Crystals of space group P-3m1 that contain tellurium: minimum direct gap, minimum optical phonon frequency and lattice parameter a

Calculated minimum direct gap, minimum optical phonon frequency and lattice parameter a for 9 crystals of space group P-3m1 that contain tellurium follow. Method: PBE, program: unnamed code.

\begin{tabular}{lrrr}
\hline
crystal & minimum direct gap (eV) & min. optical phonon at Γ (cm⁻¹) & a (Å) \\
\hline
MgPb2Te2Se & 0.8 & 44.77 & 4.4196 \\
CdPb2Te2Se & 0.7 & 37.04 & 4.4635 \\
MgSnPb4Te6 & 0.6 & 25.52 & 4.5540 \\
CdSnPb4Te6 & 0.7 & 22.69 & 4.5737 \\
Pb3TeS2 & 0.6 & 19.53 & 4.3761 \\
HgSnPb4Te6 & 0.6 & 13.02 & 4.5819 \\
SnPb2Te2Se & 0.4 & 12.65 & 4.5248 \\
ZnSnPb4Te6 & 0.5 & -27.60 & 4.5249 \\
Ge3TeS2 & 0.2 & -125.46 & 3.9871 \\
\hline
\end{tabular}

MgPb2Te2Se has the largest minimum direct gap, 0.8 eV. Ge3TeS2 has the smallest, 0.2 eV. A larger minimum direct gap generally goes with a higher minimum optical phonon frequency, though not in every case. CdSnPb4Te6 and MgSnPb4Te6 break the pattern. Minimum direct gap: 0.7 eV for CdSnPb4Te6, 0.6 eV for MgSnPb4Te6. Minimum optical phonon frequency: 22.69 cm⁻¹ for CdSnPb4Te6, 25.52 cm⁻¹ for MgSnPb4Te6, so the minimum optical phonon frequency of CdSnPb4Te6 is lower. In the series ZnSnPb4Te6 0.5 eV, CdSnPb4Te6 0.7 eV, HgSnPb4Te6 0.6 eV, minimum direct gap goes up at some steps and down at others. Phonon table: any negative frequency listed is an imaginary one and shows that this form of the structure is not stable.